Maximum atomic spin moment and maximum gap near the Fermi level of point defects in crystals that contain germanium: calculated values

For 6 point defects in crystals that contain germanium, the maximum atomic spin moment and maximum gap near the Fermi level were calculated with VASP at the r2SCAN level. The results are given in the table. The crystal structures had been relaxed beforehand with PBE.

```
crystal,crystal structure,defect,max. spin moment of an atom (μB),max. gap near the Fermi level (eV)
Zr3GeO8,I-42m,"Ta-doped, cell of 24 atoms",0.630,3.8
Ge3N4,Fd-3m,"In-doped, cell of 28 atoms",0.109,1.7
GeO2,P4_12_12,"Bi-doped, cell of 24 atoms",0.270,2.0
Ge2AsP,–,"16.7% Si, sheet",0.228,0.9
Si3Ge3N8,R3,"Ge vacancy, cell of 27 atoms",0.569,1.9
Mg4SiGeO8,Ima2,"Mg vacancy (site 3 of 4), cell of 27 atoms",0.490,3.5
```

A tendency is observed for the maximum gap near the Fermi level to be larger where the maximum atomic spin moment is larger. A departure from this tendency is seen for Ge2AsP with 16.7% Si and In-doped Ge3N4. Although the maximum atomic spin moment of Ge2AsP with 16.7% Si (0.228 μB) is larger than that of In-doped Ge3N4 (0.109 μB), its maximum gap near the Fermi level is smaller, at 0.9 eV against 1.7 eV. Among the crystals listed, the maximum gap near the Fermi level is largest for Ta-doped Zr3GeO8, at 3.8 eV, and smallest for Ge2AsP with 16.7% Si, at 0.9 eV. Averaged over the 3 crystals that contain oxygen, the maximum gap near the Fermi level is 3.1 eV. For the remaining crystals, the average is 1.5 eV.